### Results for crystals that contain tungsten, minimum direct gaps

For 9 crystals that contain tungsten I computed the minimum direct gaps with HSE06 in the unnamed code, and the results are collected in the table below. The geometries used here come from an earlier relaxation with r2SCAN+rVV10. The mean atomic mass is included for reference and follows from the formula, not from any calculation.

```
crystal     structure  mean atomic mass (u)  minimum direct gap (eV)
WS2          P6_3/mmc                    83                    2.243
WSe2              R3m                   114                    2.036
WMoSeS3            Pm                    76                    1.997
WSe2         P6_3/mmc                   114                    1.935
W3Te5Se            Cm                   141                    1.480
WMoTe4           Cmm2                   132                    1.443
WMoTe4             Cm                   132                    1.435
WTe2         P6_3/mmc                   146                    1.358
W4Te3Se3S2       P3m1                   118                    0.277
```

- WS2 has the largest minimum direct gap in the table at 2.243 eV, while W4Te3Se3S2 has the smallest at 0.277 eV.
- As a rough rule in this table, the minimum direct gap is smaller for crystals whose mean atomic mass is higher, although not every pair follows it.
- One pair that goes against the trend is W3Te5Se and W4Te3Se3S2. The mean atomic mass is 141 u for W3Te5Se and 118 u for W4Te3Se3S2, while the minimum direct gap is 1.480 eV and 0.277 eV, so the minimum direct gap of W3Te5Se is larger despite its higher mean atomic mass.
- The minimum direct gap decreases monotonically through WS2 2.243 eV, WSe2 (P6_3/mmc) 1.935 eV, WTe2 1.358 eV, which differ only by one element moving down its group.
- For the 5 crystals that contain tellurium, the mean minimum direct gap is 1.199 eV. The rest of the table averages 2.053 eV.